## Computed volume per atom and density across crystals that contain antimony

For 8 crystals that contain antimony, we calculated volume per atom and density with MACE-MPA-0, using MACE. The results are given in the following table. Unlike the other columns, the mean atomic mass is taken from the formula and not from the calculations.

```
crystal,volume per atom (Å³),mean atomic mass (u),density (g/cm³)
Co2Au4Pd3Sb3 (P3m1),20.23,133,10.878
AlIn2Sb3 (Imm2),33.83,104,5.088
Al3GaSb2As2 (Fmm2),26.45,68,4.269
Ga2InSb3 (C222_1),31.78,103,5.395
GaIn4Sb2As3 (Cm),30.99,100,5.344
FeSb3 (Im-3),23.82,105,7.340
InAlSb2 (R3m),32.88,96,4.865
Al2GaSbN4 (Pm),12.95,38,4.831
```

- The highest density in the table belongs to Co2Au4Pd3Sb3, at 10.878 g/cm³, and the lowest to Al3GaSb2As2, at 4.269 g/cm³.
- The density and the mean atomic mass tend to rise together: a higher density usually comes with a higher mean atomic mass.
- An exception is found in Ga2InSb3 and AlIn2Sb3. The density is 5.395 g/cm³ for Ga2InSb3 and 5.088 g/cm³ for AlIn2Sb3, so Ga2InSb3 has the higher density, while its mean atomic mass, 103 u, is lower than that of AlIn2Sb3, 104 u.
- AlIn2Sb3 is less dense than Ga2InSb3 even though its atoms are heavier. The reason is that they take up more room, with a volume per atom of 33.83 Å³ against 31.78 Å³, and density is the mean atomic mass divided by the volume per atom.
- InAlSb2 and Al2GaSbN4 have nearly the same density (4.865 g/cm³ and 4.831 g/cm³), but their mean atomic mass differs clearly: 96 u against 38 u.